## Results: band gaps for crystals of space group R-3

I ran PBE0@PBE calculations in GPAW 26.7.0 for 18 crystals of space group R-3 and collected their band gaps in the table below. Structure relaxation was done earlier, with PBEsol. Unlike the other columns, the mean atomic mass follows directly from the formula.

| crystal | band gap (eV) | mean atomic mass (u) |
|---|---|---|
| Ba2TaBiO6 | 4.37 | 76 |
| LiNbBr6 | 3.21 | 72 |
| Ba2LaTaO6 | 6.12 | 69 |
| LiTaO3 | 6.97 | 47 |
| ZnSnO3 | 3.96 | 46 |
| CsSbF6 | 8.44 | 46 |
| CsBrF6 | 6.10 | 41 |
| LiNbCl6 | 4.36 | 39 |
| Li2TaNbO6 | 5.50 | 38 |
| LaYAl2O6 | 7.56 | 38 |
| RbBrF6 | 6.05 | 35 |
| SiGe3O8 | 4.04 | 31 |
| CaSnB2O6 | 6.59 | 28 |
| NaBrF6 | 5.62 | 27 |
| MgCdC2O6 | 6.48 | 26 |
| LiBrF6 | 5.77 | 25 |
| Al2O3 | 8.34 | 20 |
| C | 5.30 | 12 |

The band gap ranges from 3.21 eV for LiNbBr6 to 8.44 eV for CsSbF6. In this set, knowing the band gap of a crystal tells me little about its mean atomic mass. Ba2LaTaO6 and CsBrF6 have nearly the same band gap (6.12 eV and 6.10 eV) but clearly different mean atomic masses: 69 u and 41 u.